# Results: density and mean nearest-neighbour distance for crystals of space group Amm2

Below are the density and mean nearest-neighbour distance for 9 crystals of space group Amm2. All values are my own calculations, done with PET-OMat-S in UPET 0.3.1.

| crystal | density (g/cm³) | mean nearest-neighbour distance (Å) |
|---|---|---|
| NbWMoC3 | 10.4 | 2.210 |
| Al3GaSb4 | 4.4 | 2.695 |
| Ga2In2Sb3P | 5.2 | 2.625 |
| PbTiO3 | 7.7 | 1.989 |
| MnWB2 | 11.4 | 2.039 |
| La2CdSn | 6.5 | 3.184 |
| MnCrC2 | 6.9 | 1.772 |
| TaNbSe5 | 5.5 | 2.509 |
| TiNbSi4 | 4.8 | 2.518 |

Sorting by density roughly reverses the order by mean nearest-neighbour distance, since higher densities tend to come with smaller mean nearest-neighbour distances. An exception is La2CdSn: its density is higher than that of TiNbSi4 (6.5 g/cm³ against 4.8 g/cm³), yet its mean nearest-neighbour distance is larger (3.184 Å against 2.518 Å). La2CdSn has the largest mean nearest-neighbour distance in the table, 3.184 Å, and MnCrC2 has the smallest mean nearest-neighbour distance, 1.772 Å.